The table holds calculated density and lattice parameter a. It covers 9 crystals of the CsCl type that contain hydrogen. The method is PBE, and the program is VASP 6.6.1. The column of mean atomic mass comes from the chemical formula alone.

| crystal | density (g/cm³) | mean atomic mass (u) | a (Å) |
|---|---|---|---|
| TaH | 14.1 | 91 | 2.78 |
| HfH | 12.0 | 90 | 2.92 |
| HgH | 11.5 | 101 | 3.08 |
| LaH | 6.7 | 70 | 3.26 |
| SnH | 6.5 | 60 | 3.13 |
| InH | 6.0 | 58 | 3.19 |
| ZnH | 5.5 | 33 | 2.71 |
| BaH | 4.9 | 69 | 3.61 |
| GaH | 4.7 | 35 | 2.93 |

The density ranges from 4.7 g/cm³ for GaH to 14.1 g/cm³ for TaH. Where the density is higher, the mean atomic mass is usually higher too. InH and BaH are one exception to this. The density of InH is higher (6.0 g/cm³ against 4.9 g/cm³). Its mean atomic mass is lower (58 u against 69 u). Compared with InH, the crystal BaH has heavier atoms and a lower density. More room per atom explains this. The volumes per atom are 23.6 Å³ for BaH and 16.2 Å³ for InH.